**The refractive index and minimum direct gap of crystals of two elements from calculation**

Listed below are the refractive index and minimum direct gap of 12 crystals of two elements. All values were calculated with LDA in Quantum ESPRESSO. The calculations use structures previously relaxed with r2SCAN.

| crystal | long-wavelength refractive index | minimum direct gap (eV) |
|---|---|---|
| ZnO2 (Pa-3) | 2.06 | 2.333 |
| BeO (wurtzite) | 1.77 | 7.660 |
| MgO (wurtzite) | 1.74 | 3.470 |
| AlP (zinc blende) | 2.90 | 2.983 |
| GaN (wurtzite) | 2.41 | 1.952 |
| Nb2O5 (C2/m) | 2.08 | 2.704 |
| SiC (zinc blende) | 2.64 | 4.515 |
| TiO2 (I4_1/amd) | 2.60 | 2.380 |
| Y2O3 (P-3m1) | 2.12 | 4.399 |
| Mg2C3 (Pnnm) | 2.37 | 2.618 |
| LiO (P6_3/mmc) | 1.79 | 2.122 |
| BaO2 (I4/mmm) | 1.90 | 2.045 |

The data show no clear connection between the minimum direct gap and the refractive index. The 8 crystals that contain oxygen have a mean refractive index of 2.01, the others one of 2.58.